**Films with (111) faces that contain nickel compared by surface energy and mean nearest-neighbour distance**

This table covers 13 films with (111) faces that contain nickel. It shows surface energy and mean nearest-neighbour distance. Each value is an MEAM result from LAMMPS 22 Jul 2025.

```
crystal     crystal structure    film  surface energy (J/m²)  mean nearest-neighbour distance (Å)
NiPt3(111)         Cu3Au type   4.5 Å                  1.679                                2.657
Ni3Pd(111)         Cu3Au type   6.3 Å                  1.500                                2.530
Ni3Pt(111)         Cu3Au type   6.2 Å                  1.613                                2.530
TiNi3(111)         Cu3Au type   6.2 Å                  2.104                                2.512
Fe3Ni(111)         Cu3Au type   8.3 Å                  2.005                                2.508
Ni(111)                   fcc  14.0 Å                  1.630                                2.490
NiCu3(111)         Cu3Au type   8.2 Å                  1.237                                2.490
MnNi3(111)         Cu3Au type   8.2 Å                  1.559                                2.487
FeNi3(111)         Cu3Au type   6.0 Å                  1.924                                2.483
AlNi3(111)         Cu3Au type   8.1 Å                  1.651                                2.481
Ni3Cu(111)         Cu3Au type   6.0 Å                  1.451                                2.476
Ti2Ni(111)       antifluorite  10.1 Å                  2.480                                2.402
NiCu2(111)           fluorite  19.0 Å                  0.941                                2.347
```

Surface energy and mean nearest-neighbour distance do not follow each other in any clear way in this set. The largest mean nearest-neighbour distance belongs to NiPt3(111) (2.657 Å). The smallest mean nearest-neighbour distance belongs to NiCu2(111) (2.347 Å).